Table of net spin moment per atom and density of states near the Fermi level for crystals that contain iron

The table below lists net spin moment per atom and density of states near the Fermi level for 15 crystals that contain iron. All values were calculated with r2SCAN in the unnamed code. The crystal structures had been relaxed beforehand with PBEsol, a different method from the one used here.

| crystal | structure | net moment per atom (μB) | DOS within 0.2 eV of the Fermi level (states/eV per atom) |
|---|---|---|---|
| MnFeNi5Pt | Immm | 1.33 | 0.46 |
| YScFe4 | F-43m | 1.10 | 0.75 |
| Fe4CoPd5 | P4/mmm | 1.61 | 0.63 |
| EuFe2As2 | I4/mmm | 2.16 | 0.87 |
| MnFeP2 | Pmn2_1 | 0.42 | 0.61 |
| MnFe2Co2 | Imm2 | 2.35 | 0.90 |
| La2ScFeO6 | P4/mmm | 0.43 | 0.18 |
| FeCuSe2 | R-3m | 0.79 | 0.54 |
| Fe2Co3Ni2Pt | Pmmm | 1.62 | 0.62 |
| Fe2CoNi2 | R3m | 1.76 | 0.87 |
| MnFeNi3Pd3 | Pmmm | 1.29 | 0.46 |
| FeCo2 | Cmcm | 2.06 | 0.88 |
| FeSb2 | I4/mcm | 0.80 | 0.48 |
| MnFe5 | P2/m | 2.03 | 0.55 |
| SrFeTeO | Cmcm | 0.96 | 0.33 |

- The density of states near the Fermi level ranges from 0.18 states/eV per atom for La2ScFeO6 to 0.90 states/eV per atom for MnFe2Co2.
- Crystals with a higher density of states near the Fermi level mostly have a larger net spin moment per atom as well. It is a tendency, not a strict rule.
- MnFeP2 and MnFeNi5Pt go against this. MnFeP2 has the higher density of states near the Fermi level, 0.61 states/eV per atom against 0.46 states/eV per atom. Yet its net spin moment per atom is smaller, 0.42 μB against 1.33 μB.
- YScFe4 and MnFe5 also go against the tendency. With 0.75 states/eV per atom against 0.55 states/eV per atom, YScFe4 has the higher density of states near the Fermi level. Its net spin moment per atom of 1.10 μB is still smaller than the 2.03 μB of MnFe5.
- 5 crystals in the table contain cobalt. Their mean density of states near the Fermi level is 0.78 states/eV per atom, against 0.52 states/eV per atom for the others.